**Crystals that contain cobalt: maximum atomic spin moment and mean nearest-neighbour distance**

Listed below are maximum atomic spin moment and mean nearest-neighbour distance of 9 crystals that contain cobalt. All values were calculated with PBEsol using VASP 6.6.1.

```
crystal              max. spin moment of an atom (μB)  mean nearest-neighbour distance (Å)
Fe5Co2Ni3 (P4/mmm)                              2.547                                2.473
Mn3GaCo4 (I4_1/amd)                             2.639                                2.418
GaCo3N (Pm-3m)                                  0.797                                2.001
Co3SnC (Pm-3m)                                  0.476                                2.053
Co3Cu5 (Im-3m)                                  1.272                                2.425
MnCoNi5Ir (Pmmm)                                3.203                                2.483
Al2Co6C (P4/mmm)                                1.051                                2.115
CoNi2Pd (P-6m2)                                 1.776                                2.451
CoNi2Cu2 (R3m)                                  1.586                                2.446
```

Of all entries, MnCoNi5Ir has the largest maximum atomic spin moment (3.203 μB) and Co3SnC the smallest (0.476 μB). Mean nearest-neighbour distance and maximum atomic spin moment tend to rise together in this table.

CoNi2Pd and Mn3GaCo4 go against this tendency. The mean nearest-neighbour distance of CoNi2Pd is 2.451 Å and that of Mn3GaCo4 is 2.418 Å, but the maximum atomic spin moment of CoNi2Pd, 1.776 μB, is smaller than that of Mn3GaCo4, 2.639 μB. Mean maximum atomic spin moment: 2.278 μB for the 4 crystals that contain nickel, 1.247 μB for the others.